### Crystals that contain niobium: Young's modulus, longitudinal speed of sound and minimum optical phonon frequency

This log entry collects the Young's modulus, longitudinal speed of sound and minimum optical phonon frequency of 7 crystals that contain niobium, calculated at the MACE-MPA-0 level in MACE.

| crystal | structure | Young's modulus (GPa) | longitudinal speed of sound (km/s) | min. optical phonon at Γ (cm⁻¹) |
|---|---|---|---|---|
| NbMo2 | CdI2 type | 251 | 6.500 | 187.10 |
| NbW2MoC4 | Pmm2 | 454 | 7.356 | 138.31 |
| Nb6SiAs | Pm-3 | 233 | 6.181 | 119.68 |
| NbNi4P2 | P4_2/mnm | 205 | 6.242 | 65.53 |
| Hf2TiNb2N5 | Immm | 266 | 6.260 | -57.35 |
| Ta3NbO8 | C2/m | 201 | 6.155 | -141.36 |
| HfNbO4 | P4/mmm | 250 | 6.786 | -167.43 |

Of all entries, NbW2MoC4 comes out with the highest longitudinal speed of sound (7.356 km/s) and Ta3NbO8 with the lowest longitudinal speed of sound (6.155 km/s). There is a general tendency for a higher Young's modulus to come with a higher longitudinal speed of sound. Compared with HfNbO4, Hf2TiNb2N5 has a higher Young's modulus, 266 GPa against 250 GPa, and nevertheless a lower longitudinal speed of sound, 6.260 km/s against 6.786 km/s.

In this table, a minus sign on a phonon frequency means that the frequency is imaginary, and with such a mode the structure cannot be stable in its present form.